For 10 crystals of space group P4/mmm, the density and volume per atom given here were computed at the SevenNet-l3i5 level using SevenNet 0.13.0. The mean atomic mass column follows from the formula of each crystal and is included for reference.

| crystal | density (g/cm³) | mean atomic mass (u) | volume per atom (Å³) |
|---|---|---|---|
| FeCo6Pt | 10.8 | 76 | 11.57 |
| Co5Pd | 9.4 | 67 | 11.87 |
| Hf5Nb3C8 | 10.8 | 79 | 12.14 |
| Sr2TiNbO6 | 5.3 | 41 | 13.02 |
| CoRu2Sn | 10.6 | 95 | 14.81 |
| TaBrO2 | 6.0 | 73 | 20.25 |
| Cd2SeS | 6.2 | 84 | 22.37 |
| Pb4Se3S | 7.8 | 137 | 29.34 |
| Sb | 6.7 | 122 | 30.04 |
| Ba3ZnP2O | 4.2 | 79 | 31.22 |

Taken as a whole, the entries with a larger volume per atom show a lower density in most cases. The trend does not hold for Pb4Se3S and Sr2TiNbO6. Although the volume per atom of Pb4Se3S is larger (29.34 Å³ compared with 13.02 Å³), its density of 7.8 g/cm³ is higher than the 5.3 g/cm³ of Sr2TiNbO6.

That Pb4Se3S is denser than Sr2TiNbO6 while having the larger volume per atom is explained by its heavier atoms. The mean atomic mass is 137 u for Pb4Se3S and 41 u for Sr2TiNbO6, and density is the ratio of mean atomic mass to volume per atom. Likewise, Sb has a larger volume per atom than TaBrO2 (30.04 Å³ and 20.25 Å³, respectively), but a higher density (6.7 g/cm³ and 6.0 g/cm³). The atoms of Sb are on average heavier than those of TaBrO2 (122 u against 73 u). This outweighs the larger volume per atom of Sb and makes it the denser crystal, since density is the mean atomic mass divided by the volume per atom. Averaged over the 3 crystals that contain oxygen, the density is 5.2 g/cm³. The remaining crystals average 8.9 g/cm³.